### Outward shift of the neighbours, maximum shift of a host atom and defect formation energy for a set of point defects in crystals that contain sulfur

For 10 point defects in crystals that contain sulfur, we calculated outward shift of the neighbours, maximum shift of a host atom and defect formation energy with PET-OMat-S, using UPET. The results are given in the following table.

```
crystal,crystal structure,defect,mean outward shift of neighbours (Å),max. shift of a host atom (Å),defect formation energy (eV)
Zn2SeS,P3m1,"Zn vacancy (site 6 of 6), cell of 35 atoms",-0.1,0.158,2.88
Cd2SeS,P-4m2,"S-on-Se antisite, +1.5% biaxial strain in the (001) plane, cell of 32 atoms",-0.1,0.086,-0.05
KLi2PS4,I-42m,"Li-on-P antisite, cell of 32 atoms",-0.1,0.926,2.51
Sn3Pb3Se5S,P3m1,"Sn-on-Se antisite (site 2 of 5), cell of 36 atoms",0.0,0.088,2.18
WMo2S6,–,"Mo-on-W antisite, sheet, cell of 36 atoms",0.0,0.005,-0.20
WSeS,–,"Se-on-S antisite, sheet, cell of 36 atoms",0.0,0.049,0.37
MoTeS,–,"Mo vacancy, sheet, cell of 35 atoms",0.0,0.130,3.82
TiS,WC type,"Ti-on-S antisite, cell of 36 atoms",0.1,0.209,2.65
Al5AgS8,F-43m,"Ag-on-S antisite (next to 1 Ag and 3 Al), cell of 28 atoms",0.2,0.706,3.44
Al2SeS,–,"Al-on-Se antisite, sheet, cell of 36 atoms",0.4,0.471,3.76
```

The defect formation energy ranges from -0.20 eV for the Mo-on-W antisite in WMo2S6 to 3.82 eV for the Mo vacancy in MoTeS. There is a general tendency for the defect formation energy to be higher in crystals whose maximum shift of a host atom is larger. An exception is found in the Li-on-P antisite in KLi2PS4 and the Mo vacancy in MoTeS. The maximum shift of a host atom is 0.926 Å for the Li-on-P antisite in KLi2PS4 and 0.130 Å for the Mo vacancy in MoTeS, so the Li-on-P antisite in KLi2PS4 has the larger maximum shift of a host atom, while its defect formation energy, 2.51 eV, is lower than that of the Mo vacancy in MoTeS, 3.82 eV. The defect energies are for neutral defects, with atoms exchanged with the pure elements.